### Table of defect formation energy and maximum shift of a host atom: germanium interstitials

Using the unnamed code, the defect formation energy and maximum shift of a host atom of 8 germanium interstitials were calculated with PBE. The results are set out in the table below.

\begin{tabular}{lrrrr}
\hline
crystal & crystal structure & defect & defect formation energy (eV) & max. shift of a host atom (Å) \\
\hline
SiGe2Pb & R3m & Ge interstitial, cell of 29 atoms & 1.247 & 2.615 \\
Ni2Pd2Si3Ge & Pm & Ge interstitial, cell of 33 atoms & 2.724 & 2.261 \\
Pd3PtSiGe3 & Pm & Ge interstitial, cell of 33 atoms & 3.058 & 2.066 \\
Si4Ge3Sn & P3m1 & Ge interstitial, cell of 33 atoms & 1.972 & 1.799 \\
Ca3Al2Ge2 & Immm & Ge interstitial, cell of 36 atoms & 1.039 & 1.248 \\
FeGe & P6/mmm & Ge interstitial, cell of 37 atoms & 1.119 & 1.186 \\
Si3Ge2C & Cm & Ge interstitial, cell of 37 atoms & 2.404 & 0.987 \\
GeC & wurtzite & Ge interstitial, cell of 49 atoms & 10.683 & 0.246 \\
\hline
\end{tabular}

In this table, defect formation energy and maximum shift of a host atom show no clear relation to each other. Defect energies here refer to neutral defects, where atoms are exchanged with the pure elements.